### Calculated electron affinity, band gap and ionisation energy for films with (001) faces

We now look at 8 films with (001) faces. Their electron affinity, band gap and ionisation energy, as given below, come from HSE06@PBE calculations carried out in GPAW. The crystal structures were not relaxed with the same method. That step had already been done with PBEsol.

```
crystal	crystal structure	film	electron affinity (eV)	band gap (eV)	ionisation energy (eV)
SrS(001)	rock salt	9.0 Å	1.6	3.607	5.229
PtI2(001)	P2_1/c	10.2 Å	5.2	1.155	6.306
SnS2(001)	Fd-3m	10.4 Å	4.8	1.788	6.591
Li2HIO(001)	Pnma	6.5 Å	1.8	4.911	6.676
MgZnO2(001)	–	12 Å, Zn at the surface	4.3	2.889	7.223
MgGeO3(001)	C2/c	7.6 Å	4.3	3.680	7.941
NaF(001)	rock salt	9.3 Å	0.9	7.727	8.635
GeSnO4(001)	P2_1/c	9.8 Å	6.5	2.289	8.818
```

- The largest band gap in the table belongs to NaF(001) (7.727 eV). The smallest band gap belongs to PtI2(001) (1.155 eV).
- There is a general tendency for the electron affinity to be smaller in crystals whose band gap is larger.
- An exception appears with Li2HIO(001) and SrS(001). The electron affinity of Li2HIO(001) is larger (1.8 eV, against 1.6 eV for SrS(001)), even though Li2HIO(001) has the larger band gap (4.911 eV, against 3.607 eV).